**Calculated effective electron mass, effective hole mass and minimum direct gap of crystals that contain aluminium**

This table holds the effective electron mass, effective hole mass and minimum direct gap for 16 crystals that contain aluminium. None of it is measured: the numbers were computed with r2SCAN+rVV10, using VASP 6.6.1. The crystal structures were relaxed beforehand with r2SCAN, not with the method used for these values. We list the mean atomic mass for reference only, since it comes from the formula and not from the calculations.

| crystal | electron mass (mₑ) | mean atomic mass (u) | hole mass (mₑ) | minimum direct gap (eV) |
|---|---|---|---|---|
| KHf2AlO6 (Amm2) | 0.50 | 51.9 | 1.88 | 3.53 |
| LaAl2BiO6 (Imm2) | 0.38 | 49.8 | 1.39 | 3.94 |
| La2YAlO6 (C2/m) | 1.15 | 49.0 | 1.36 | 4.69 |
| Al3In5N8 (P3m1) | 0.13 | 47.9 | 0.43 | 0.86 |
| Al7As6P (R3m) | 0.32 | 47.8 | 0.29 | 2.51 |
| YAl2In2N5 (I-4m2) | 0.19 | 44.3 | 0.77 | 1.35 |
| Al2GaIn2N5 (I-4m2) | 0.18 | 42.3 | 0.44 | 1.34 |
| ZnAlGaS4 (I-4) | 0.28 | 41.5 | 0.56 | 3.48 |
| Ga3AlN4 (Cm) | 0.22 | 36.5 | 0.52 | 2.86 |
| Sc3AlInN5 (Cm) | 0.46 | 34.7 | 0.53 | 1.81 |
| YSc2AlN4 (Cm) | 0.30 | 32.7 | 0.50 | 1.71 |
| Al4SeC2S (I-4) | 0.31 | 30.4 | 0.46 | 1.83 |
| Al2CO (R-3m) | 0.30 | 20.5 | 0.62 | 1.19 |
| Al5BN6 (P3m1) | 0.36 | 19.1 | 0.81 | 4.67 |
| Al3B5N8 (P3m1) | 0.55 | 15.4 | 0.92 | 5.83 |
| AlB4N5 (R3m) | 0.48 | 14.0 | 0.93 | 4.63 |

There is a rough trend in the table: a larger effective electron mass mostly comes with a larger minimum direct gap. For Sc3AlInN5 and ZnAlGaS4 the rule breaks down. The effective electron mass is 0.46 mₑ for Sc3AlInN5 and 0.28 mₑ for ZnAlGaS4, while the minimum direct gap is 1.81 eV for Sc3AlInN5 and 3.48 eV for ZnAlGaS4, so the minimum direct gap of Sc3AlInN5 is smaller. Of all the entries, La2YAlO6 has the largest effective electron mass, at 1.15 mₑ, and Al3In5N8 has the smallest, at 0.13 mₑ. Calculations of this kind do not tell us whether all of these crystals can be made, and some of them exist only on paper.